Below you'll find the density of states near the Fermi level and maximum zone-centre phonon frequency without LO shift of 9 crystals that contain scandium. Everything was calculated in Quantum ESPRESSO at the PBE level. The mean atomic mass follows directly from the chemical formula, so no calculation was needed for it.

```
crystal      structure  DOS within 0.2 eV of the Fermi level (states/eV per atom)  max. phonon at Γ, no LO shift (cm⁻¹)  mean atomic mass (u)
ScN          rock salt                                                       0.02                                 282.0                    29
ScS          rock salt                                                       0.55                                 304.1                    39
ScV2BrN2         P-6m2                                                       0.76                                 507.9                    42
ScAs         rock salt                                                       0.14                                 231.7                    60
ScSe         rock salt                                                       0.64                                 228.8                    62
LaSc2      cubic Laves                                                       3.66                                 153.3                    76
Sc2AgSn          F-43m                                                       1.72                                 173.1                    79
ScInSn    half-Heusler                                                       1.05                                 155.3                    93
ScTa            P4/mmm                                                       1.29                                 135.7                   113
```

- ScV2BrN2 has the highest maximum zone-centre phonon frequency without LO shift here, 507.9 cm⁻¹. At the other end is ScTa, with 135.7 cm⁻¹.
- Mean atomic mass and maximum zone-centre phonon frequency without LO shift mostly pull in opposite directions in this table.
- One exception is ScV2BrN2 against ScN: ScV2BrN2 has the higher mean atomic mass (42 u versus 29 u), but its maximum zone-centre phonon frequency without LO shift is higher, 507.9 cm⁻¹ versus 282.0 cm⁻¹.